## Table of maximum shift of a host atom, outward shift of the neighbours, defect formation energy and gap between filled and empty levels for point defects in crystals that contain hafnium

I have now computed maximum shift of a host atom, outward shift of the neighbours, defect formation energy and gap between filled and empty levels for 11 point defects in crystals that contain hafnium with PBE, running the unnamed code, and the results are collected in the following table.

```
crystal     crystal structure                                             defect  max. shift of a host atom (Å)  mean outward shift of neighbours (Å)  defect formation energy (eV)  gap between filled and empty levels (eV)
HfGeO4                 I4_1/a                Hf-on-Ge antisite, cell of 24 atoms                          0.180                                  0.18                          −4.8                                      4.23
BaSrHfTiO6              F-43m                Sr-on-Ba antisite, cell of 40 atoms                          0.030                                 −0.03                          −0.1                                      2.47
HfZn2SnO6                  R3  Sn-on-Zn antisite (site 2 of 2), cell of 40 atoms                          0.298                                  0.29                           1.9                                      1.37
ZrHfSi2O8                 I-4         Si vacancy (site 2 of 2), cell of 59 atoms                          0.200                                  0.19                          13.6                                      0.49
Zr2HfTiO8                  Pm          O vacancy (site 4 of 8), cell of 23 atoms                          0.136                                  0.03                           4.4                                      0.44
HfTiPb2O6                I4mm         O vacancy (next to 1 Ti), cell of 29 atoms                          0.392                                  0.39                           5.0                                      0.09
Hf3TiO8                 I-42m         Hf vacancy (8-fold site), cell of 23 atoms                          0.528                                  0.26                          16.0                                      0.00
HfPtSi           half-Heusler                       Si vacancy, cell of 23 atoms                          0.074                                  0.07                           3.4                                      0.00
LaHf2AgO6              Pmn2_1                       Ag vacancy, cell of 39 atoms                          0.127                                  0.08                           0.7                                      0.00
HfO2                   Pca2_1                       Hf vacancy, cell of 23 atoms                          0.821                                  0.26                           5.3                                      0.00
HfPdSi                   Pnma                       Si vacancy, cell of 23 atoms                          0.125                                 −0.05                           3.2                                      0.00
```

Of the crystals in the table, the Hf vacancy in HfO2 has the largest maximum shift of a host atom (0.821 Å) and the Sr-on-Ba antisite in BaSrHfTiO6 the smallest maximum shift of a host atom (0.030 Å). Broadly, a crystal with a larger maximum shift of a host atom also has a larger outward shift of the neighbours in these results. The trend fails for the Hf vacancy in HfO2 and the O vacancy in HfTiPb2O6. The Hf vacancy in HfO2 leads in maximum shift of a host atom, 0.821 Å to 0.392 Å, and yet its outward shift of the neighbours of 0.26 Å is smaller than the 0.39 Å of the O vacancy in HfTiPb2O6. For the defects, which are neutral, I give energies for atoms exchanged with the pure elements.